Here you find 14 crystals with the Heusler structure with their maximum zone-centre phonon frequency without LO shift and lattice parameter a, each calculated with SevenNet-0 in SevenNet.

| crystal | max. phonon at Γ, no LO shift (cm⁻¹) | a (Å) |
|---|---|---|
| LiSc2Co | 375 | 6.465 |
| BePt2Si | 251 | 5.920 |
| CuPd2Sn | 133 | 6.325 |
| TiNbRu2 | 166 | 6.274 |
| TiNi2Pt | 178 | 5.942 |
| ScCd2Ru | 175 | 6.724 |
| BeGaPt2 | 138 | 5.994 |
| Ti2MnOs | 238 | 6.093 |
| Al2CoRu | 309 | 5.874 |
| LiIn2Ru | 239 | 6.540 |
| Mn2FeIr | 206 | 5.920 |
| FeCo2Ge | 214 | 5.734 |
| VCo2Ge | 204 | 5.779 |
| AlFe2Mo | 314 | 5.851 |

ScCd2Ru has the largest lattice parameter a in the table, 6.724 Å, and FeCo2Ge has the smallest, 5.734 Å. This set of crystals shows no clear link between lattice parameter a and maximum zone-centre phonon frequency without LO shift. The 4 crystals that contain ruthenium have a mean lattice parameter a of 6.353 Å. The others average 6.002 Å.